Listed here are 6 films that contain cerium with their surface energy and mean nearest-neighbour distance, each obtained from a PBE calculation in VASP.

```
crystal,crystal structure,film,surface energy (J/m²),mean nearest-neighbour distance (Å)
CeSn3(111),Cu3Au type,10.9 Å,0.6,3.233
CeAl2Ga2(100),I4/mmm,4.2 Å,1.0,2.725
CeAg2As2(11-20),P-3m1,6.5 Å,0.8,2.697
Ce2BiO2(101),I4/mmm,7.7 Å,0.8,2.459
CeNi2SiGe(100),I4mm,6.1 Å,1.6,2.420
Ce2ZrO6(10-10),P-3m1,13.2 Å,1.1,2.165
```

For mean nearest-neighbour distance, the range runs from 2.165 Å for Ce2ZrO6(10-10) up to 3.233 Å for CeSn3(111). Looking across the table, surface energy tends to fall as mean nearest-neighbour distance rises, although the trend is not strict. The trend does not hold for CeAl2Ga2(100) and Ce2BiO2(101). Although CeAl2Ga2(100) has the larger mean nearest-neighbour distance (2.725 Å against 2.459 Å), its surface energy is higher: 1.0 J/m² against 0.8 J/m². Close in mean nearest-neighbour distance, at 2.459 Å and 2.420 Å, Ce2BiO2(101) and CeNi2SiGe(100) still lie well apart in surface energy, with 0.8 J/m² and 1.6 J/m².